For 11 point defects in crystals that contain phosphorus, the table gives the distance to the site's neighbours and maximum gap near the Fermi level. These are calculated values, obtained with PBE in Quantum ESPRESSO 7.5.

| crystal | crystal structure | defect | mean distance to neighbours (Å) | max. gap near the Fermi level (eV) |
|---|---|---|---|---|
| Ga2AsP | P-4m2 | 12.5% Si, +1% biaxial strain in the (001) plane | 2.4130 | 0.6 |
| Al2B3PN4 | Imm2 | 16.7% Si | 1.8270 | 0.6 |
| P | – | 12.5% Sb, sheet | 2.5594 | 0.9 |
| AlInP2 | R3m | Pb-doped, cell of 28 atoms | 2.6963 | 0.7 |
| AlB2SbP2 | P3m1 | Si-doped, cell of 24 atoms | 2.0552 | 0.3 |
| Al2PN | P3m1 | Ga-doped, cell of 36 atoms | 2.1709 | 0.3 |
| AlP | zinc blende | Zn-doped, cell of 54 atoms | 2.3869 | 1.6 |
| GaIn5P6 | P3m1 | 6.67% Sn | 2.5823 | 0.3 |
| Al2GaBP4 | Pm | Te-doped, cell of 32 atoms | 2.3153 | 0.9 |
| Ga3InP4 | P-43m | 12.5% Si | 2.4458 | 0.4 |
| GaP | wurtzite | 25% Zn | 2.3849 | 1.0 |

If you sort the entries by distance to the site's neighbours, the maximum gap near the Fermi level does not follow any clear pattern. Although the distance to the site's neighbours of P with 12.5% Sb (2.5594 Å) nearly matches that of GaIn5P6 with 6.67% Sn (2.5823 Å), the maximum gap near the Fermi level of P with 12.5% Sb is 0.9 eV, well away from the 0.3 eV of GaIn5P6 with 6.67% Sn.